### Crystals that contain lead: minimum direct gaps

The table lists the minimum direct gaps of 11 crystals that contain lead, calculated with LDA in SIESTA 5.4.2. The structures had been relaxed beforehand with a different method, PBE. The mean atomic mass needs no calculation of the crystal. The formula gives it.

| crystal | structure | mean atomic mass (u) | minimum direct gap (eV) |
|---|---|---|---|
| Zn2Pb4Te5Se | Pm | 140 | 0.869 |
| CsPbI2Cl | P4/mmm | 126 | 1.407 |
| SnPbSeS | R3m | 109 | 0.160 |
| Cs2GePbBr6 | P4/mmm | 103 | 1.005 |
| TaPb2BiO6 | Fm-3m | 90 | 1.084 |
| HfSnPb2O6 | P4/mmm | 81 | 2.380 |
| PbZrO3 | cubic perovskite | 69 | 2.323 |
| SrSn2PbO6 | P4mm | 63 | 1.276 |
| BaZr2PbO6 | Pmm2 | 62 | 3.364 |
| Sc2SnPbO6 | R3 | 51 | 2.208 |
| Li2MgPbP2O8 | P-3 | 31 | 4.712 |

Crystals with a larger minimum direct gap mostly have a lower mean atomic mass. Compare CsPbI2Cl and Cs2GePbBr6: CsPbI2Cl has the larger minimum direct gap (1.407 eV, 1.005 eV), but the higher mean atomic mass (126 u, 103 u). The 7 crystals that contain oxygen have a mean minimum direct gap of 2.478 eV, the others one of 0.860 eV. The largest minimum direct gap belongs to Li2MgPbP2O8, at 4.712 eV, and the smallest minimum direct gap to SnPbSeS, at 0.160 eV.